## Computed heat capacity at 300 K, density, elastic constant C13 and c-axis thermal expansion coefficient at 300 K for crystals of space group P-3m1

In this table, 7 crystals of space group P-3m1 appear with their heat capacity at 300 K, density, elastic constant C13 and c-axis thermal expansion coefficient at 300 K. None of the numbers were measured. All were calculated with PBEsol in VASP.

| crystal | isobaric heat capacity at 300 K (J/(K·mol of atoms)) | density (g/cm³) | C13 (GPa) | c-axis thermal expansion coefficient at 300 K (×10⁻⁶/K) |
|---|---|---|---|---|
| Sc2InN3 | 20.06 | 5.9 | 102.35 | 9.3 |
| HfMoC2 | 19.95 | 10.7 | 178.98 | 10.8 |
| MgZn2O3 | 21.02 | 5.8 | 110.95 | 13.1 |
| Y2O3 | 20.59 | 5.7 | 101.32 | 13.9 |
| SnPb2Se3 | 25.49 | 7.7 | 42.04 | 17.6 |
| CaMg2As2 | 23.56 | 3.5 | 27.34 | 17.8 |
| Mg3As2 | 23.72 | 3.5 | 29.89 | 20.3 |

Averaged over the 3 crystals that contain magnesium, the density is 4.3 g/cm³, against 7.5 g/cm³ for the rest. On the whole, elastic constant C13 follows density: where the density is higher, the elastic constant C13 tends to be higher. One exception is SnPb2Se3: its density is higher than that of MgZn2O3 (7.7 g/cm³ against 5.8 g/cm³), yet its elastic constant C13 is lower, at 42.04 GPa against 110.95 GPa.